We calculated the density of states near the Fermi level, formation energy and volume per atom of 10 crystals of two elements with RPBE in VASP. The table reports the results. The formula alone fixes the mean atomic mass listed in the table.

```
crystal               mean atomic mass (u)  DOS within 0.2 eV of the Fermi level (states/eV per atom)  formation energy (eV/atom)  volume per atom (Å³)
NbN (wurtzite)                          53                                                       0.30                       −0.65                  13.4
RuSi2 (fluorite)                        52                                                       0.78                       −0.21                  15.5
NbC (rock salt)                         52                                                       0.38                       −0.62                  11.4
VO2 (rutile)                            28                                                       0.54                       −2.17                  10.3
CaCd (CsCl type)                        76                                                       0.71                       −0.35                  30.2
NbN (zinc blende)                       53                                                       0.73                       −0.61                  13.7
MgO2 (rutile)                           19                                                       1.74                       −0.75                  12.2
AgRe (Cmmm)                            147                                                       0.79                        0.71                  16.5
MgO2 (fluorite)                         19                                                       1.18                       −0.92                  10.5
Ga2Pt (antifluorite)                   112                                                       0.44                       −0.57                  18.6
```

- Of all crystals in the table, AgRe has the highest formation energy, at 0.71 eV/atom. The lowest formation energy belongs to VO2, at −2.17 eV/atom.
- The volume per atom broadly follows the formation energy.
- The tendency does not hold for RuSi2 and Ga2Pt. Although the formation energy is higher for RuSi2, at −0.21 eV/atom compared with −0.57 eV/atom, its volume per atom of 15.5 Å³ is smaller than the 18.6 Å³ of Ga2Pt.
- The tendency also fails for AgRe and CaCd. The formation energy is higher for AgRe (0.71 eV/atom) than for CaCd (−0.35 eV/atom). The volume per atom, by contrast, is smaller for AgRe (16.5 Å³) than for CaCd (30.2 Å³).
- Of the crystals in the table, 3 contain oxygen. Their formation energy averages −1.28 eV/atom, against −0.33 eV/atom for the others.